Distance to the site's neighbours and density of states near the Fermi level across point defects in crystals that contain silicon

Take 11 point defects in crystals that contain silicon. Their distance to the site's neighbours and density of states near the Fermi level, as listed below, were obtained from PBEsol calculations in the unnamed code.

```
crystal     crystal structure                      defect  mean distance to neighbours (Å)  DOS within 0.4 eV of the Fermi level (states/eV per atom)
Si3Ge3SnC                Pmm2   P-doped, cell of 32 atoms                            2.378                                                        0.2
CoPtSiGe               Pmc2_1  Ni-doped, cell of 32 atoms                            2.550                                                        0.3
TiSi2                    Cmcm  Ta-doped, cell of 30 atoms                            2.675                                                        0.3
BaPtSi3                  I4mm  Ag-doped, cell of 25 atoms                            2.594                                                        0.3
Ta5Si3                 I4/mcm  In-doped, cell of 32 atoms                            2.842                                                        0.3
NiSi2                fluorite  Pb-doped, cell of 48 atoms                            2.702                                                        0.4
ThOsSi3                  I4mm                    6.67% Ge                            2.610                                                        0.4
ThLaPt4Si4               Cmmm  Al-doped, cell of 30 atoms                            2.528                                                        0.5
Ir3Si                  I4/mcm                      25% Ge                            2.542                                                        0.6
Sc5Si3               P6_3/mcm  Ti-doped, cell of 48 atoms                            2.744                                                        0.7
UOs2Si2                I4/mmm  As-doped, cell of 40 atoms                            2.429                                                        1.2
```

In the table, In-doped Ta5Si3 has the largest distance to the site's neighbours. That value is 2.842 Å. At the other end sits P-doped Si3Ge3SnC, with 2.378 Å. For these crystals, the density of states near the Fermi level and the distance to the site's neighbours show no clear link.